**Work function, density of states near the Fermi level and surface energy: results for films with (0001) faces**

The table below lists work function, density of states near the Fermi level and surface energy for 15 films with (0001) faces, calculated with PBEsol in Quantum ESPRESSO.

\begin{tabular}{lrrrrr}
\hline
crystal & crystal structure & film & work function (eV) & DOS within 0.2 eV of the Fermi level (states/eV per atom) & surface energy (J/m²) \\
\hline
Mg3Au(0001) & P6\_3/mmc & 4.2 Å & 3.0 & 0.4 & 0.93 \\
Li(0001) & hcp & 5.0 Å & 3.4 & 0.5 & 0.54 \\
Nb2WMo2(0001) & R-3m & 4.6 Å & 3.7 & 1.2 & 3.42 \\
TiTa2(0001) & P-3m1 & 14.1 Å & 3.9 & 1.7 & 2.96 \\
Fe2Ni(0001) & CdI2 type & 9.7 Å & 4.1 & 1.2 & 2.58 \\
CrSn2(0001) & P6\_422 & 5.0 Å & 4.2 & 0.6 & 0.58 \\
W4Mo(0001) & R-3m & 9.1 Å & 4.3 & 0.7 & 3.90 \\
Hf(0001) & hcp & 15.0 Å & 4.4 & 1.1 & 1.89 \\
Mn3Sn(0001) & P6\_3/mmc & 4.2 Å & 4.5 & 1.4 & 1.79 \\
V3S4(0001) & P6\_3/m & 6.4 Å & 4.8 & 0.8 & 1.08 \\
Mn3Ge(0001) & P6\_3/mmc & 4.1 Å & 4.8 & 1.1 & 2.02 \\
Cu(0001) & hcp & 8.3 Å & 5.0 & 0.4 & 1.64 \\
CuAu2(0001) & P-3m1 & 19.9 Å & 5.0 & 0.3 & 0.85 \\
Co(0001) & hcp & 5.9 Å & 5.2 & 1.1 & 2.59 \\
TiNi3(0001) & P6\_3/mmc & 10.3 Å & 5.2 & 0.9 & 2.46 \\
\hline
\end{tabular}

The table shows a tendency for surface energy to be higher where density of states near the Fermi level is higher. Mn3Sn(0001) and W4Mo(0001) do not fit this pattern. Density of states near the Fermi level is higher for Mn3Sn(0001) (1.4 states/eV per atom against 0.7 states/eV per atom), while its surface energy is lower (1.79 J/m² against 3.90 J/m²).